**Crystals of space group P4mm: density and volume per atom**

The table below gives density and volume per atom for 14 crystals of space group P4mm, all calculated with PBE using VASP.

| crystal | density (g/cm³) | volume per atom (Å³) |
|---|---|---|
| Ti2B3 | 4.12 | 10.3 |
| Si2BO3 | 2.68 | 11.9 |
| KNbO3 | 4.46 | 13.4 |
| WF3 | 5.57 | 18.0 |
| Re2GeSe3 | 9.56 | 19.7 |
| DyGe3P | 6.42 | 21.3 |
| BeCd2Se3 | 5.79 | 22.5 |
| Na2H | 1.14 | 22.8 |
| BiS | 8.72 | 22.9 |
| InSb2As3 | 6.48 | 24.9 |
| HgGeSe3 | 6.01 | 28.2 |
| GeSn3Se | 5.74 | 29.4 |
| Mg3BiSb | 4.52 | 29.6 |
| Cs3KSb | 2.56 | 72.6 |

Volume per atom ranges from 10.3 Å³ for Ti2B3 up to 72.6 Å³ for Cs3KSb. Knowing the density of a crystal here tells you little about its volume per atom. For reference: density equals mean atomic mass over volume per atom. If the mass is in u and the volume in Å³, a factor of 1.6605 converts the result to g/cm³.